**Net spin moments per atom in a set of crystals that contain gold**

The following table covers 8 crystals that contain gold. Their net spin moments per atom are not measured values but results of rSCAN calculations that I carried out with VASP 6.6.1. I took the structures from an earlier relaxation with PBEsol. Unlike the other columns, the mean atomic mass was not calculated but derived from the formula of each crystal.

```
crystal             mean atomic mass (u)  net moment per atom (μB)
AlFe3AuB7 (Pm)                        39                      0.09
CrAuO2 (C2/m)                         70                      0.00
In2Co2NiAu (P3m1)                    101                      0.42
SrEuAgAuAs2 (P3m1)                   116                      1.16
MnAu (C2/m)                          126                      0.00
CrAuTe2 (P-3m1)                      126                      0.81
SrEuAu2As2 (P-3m1)                   131                      1.16
EuAuSb (P6_3/mmc)                    157                      2.33
```

Crystals with a larger net spin moment per atom mostly have a higher mean atomic mass as well. In2Co2NiAu does not fit this tendency: its net spin moment per atom is larger than that of MnAu (0.42 μB against 0.00 μB), yet its mean atomic mass is lower (101 u against 126 u). Averaged over the 3 crystals that contain europium, the net spin moment per atom is 1.55 μB. For the rest of the table, the mean is 0.26 μB. These calculations say nothing about whether every crystal listed can be made, and some exist only on paper.